Here we collect the band gap and ionisation energy of 10 films with (10-11) faces. The values come from calculations with HSE06@PBE, run in GPAW 26.7.0. The geometries come from an earlier relaxation with PBE.

```
crystal	crystal structure	film	band gap (eV)	ionisation energy (eV)
LiNbO3(10-11)	R-3	13.0 Å	5.6	8.6
Al2O3(10-11)	R-3c	4.0 Å	5.2	8.4
AlGaO3(10-11)	R-3	8.1 Å	4.4	8.6
Na2Nb2SO5(10-11)	–	9 Å, S at the surface	4.3	7.1
Li2Nb2SO5(10-11)	–	9 Å, S at the surface	3.9	7.7
Na2Nb2SeO5(10-11)	–	9 Å, Se at the surface	3.8	6.9
Li2Nb2SeO5(10-11)	–	9 Å, Se at the surface	3.4	7.2
C(10-11)	P6_3/mmc	8.7 Å, H-capped	3.2	3.8
GeO2(10-11)	P3_221	10.5 Å	2.6	9.0
In2O3(10-11)	R-3c	9.2 Å	2.2	8.0
```

The ionisation energy ranges from 3.8 eV for C(10-11) to 9.0 eV for GeO2(10-11). In this set, the band gap does not follow the ionisation energy in any clear way.